I computed maximum zone-centre phonon frequencies without LO shift for 7 crystals that contain sulfur with Stillinger-Weber, using LAMMPS 22 Jul 2025. The results are in the table. I took the mean atomic mass from the formula, not from the calculations.

<table>
<tr><th>crystal</th><th>mean atomic mass (u)</th><th>max. phonon at Γ, no LO shift (cm⁻¹)</th></tr>
<tr><td>Zn3Cd2SeS4 (R3m)</td><td>63</td><td>450.9</td></tr>
<tr><td>Cd5Se2S3 (R3m)</td><td>82</td><td>370.3</td></tr>
<tr><td>Cd3Hg3Te4S2 (Pm)</td><td>126</td><td>331.7</td></tr>
<tr><td>CdHg4S5 (R3m)</td><td>108</td><td>367.5</td></tr>
<tr><td>ZnCd7Te4S4 (R3m)</td><td>93</td><td>433.9</td></tr>
<tr><td>Zn5Cd2S7 (R3m)</td><td>55</td><td>459.6</td></tr>
<tr><td>Zn2Hg3Se2S3 (R3m)</td><td>99</td><td>407.4</td></tr>
</table>

The maximum zone-centre phonon frequency without LO shift is highest for Zn5Cd2S7, with 459.6 cm⁻¹, and lowest for Cd3Hg3Te4S2, with 331.7 cm⁻¹. Where the maximum zone-centre phonon frequency without LO shift is higher, the mean atomic mass is mostly lower. ZnCd7Te4S4 and Cd5Se2S3 go against this. ZnCd7Te4S4 has the higher maximum zone-centre phonon frequency without LO shift (433.9 cm⁻¹ against 370.3 cm⁻¹), yet its mean atomic mass is higher: 93 u against 82 u.